Calculated surface energy, work function and mean nearest-neighbour distance of films with (10-10) faces

Below, 16 films with (10-10) faces are listed together with their surface energy, work function and mean nearest-neighbour distance. All values were obtained from calculations with PBE in VASP 6.6.1.

| crystal | crystal structure | film | surface energy (J/m²) | work function (eV) | mean nearest-neighbour distance (Å) |
|---|---|---|---|---|---|
| LaY(10-10) | R-3m | 6.4 Å | 0.9 | 2.999 | 3.406 |
| K3P(10-10) | P6_3/mmc | 9.9 Å | 0.4 | 1.967 | 3.129 |
| Mg5In(10-10) | P-62m | 9.6 Å | 0.7 | 3.496 | 3.121 |
| PtSb(10-10) | NiAs type | 11.0 Å | 0.6 | 4.476 | 2.748 |
| YRe2(10-10) | P6_3/mmc | 14.1 Å | 2.0 | 3.173 | 2.747 |
| Ti(10-10) | hcp | 5.1 Å | 2.0 | 3.969 | 2.742 |
| LiAg(10-10) | R-3m | 5.1 Å | 0.7 | 3.541 | 2.716 |
| MnNiTe2(10-10) | P-3m1 | 3.5 Å | 0.4 | 4.574 | 2.678 |
| PtSb2(10-10) | P-3m1 | 3.5 Å | 0.6 | 4.746 | 2.621 |
| AlIn2P3(10-10) | P-3m1 | 13.2 Å | 0.5 | 4.502 | 2.543 |
| ZrN(10-10) | NiAs type | 13.8 Å | 2.0 | 3.396 | 2.264 |
| NbN(10-10) | NiAs type | 10.3 Å | 2.2 | 3.672 | 2.170 |
| Mo2N(10-10) | P6_3/mmc | 9.9 Å | 2.6 | 4.639 | 2.134 |
| TaNb3V2N6(10-10) | P-62m | 13.0 Å | 2.7 | 4.082 | 2.105 |
| TaN(10-10) | P-62m | 10.6 Å | 3.3 | 3.833 | 2.029 |
| Ti2CN(10-10) | R-3m | 5.2 Å | 3.5 | 3.967 | 1.955 |

As a rule, crystals whose surface energy is higher have a smaller mean nearest-neighbour distance. An exception is formed by LaY(10-10) and MnNiTe2(10-10): LaY(10-10) has the higher surface energy (0.9 J/m² against 0.4 J/m²), yet its mean nearest-neighbour distance is larger (3.406 Å against 2.678 Å). For the 6 crystals that contain nitrogen, the mean surface energy amounts to 2.7 J/m². For all others it is 0.9 J/m².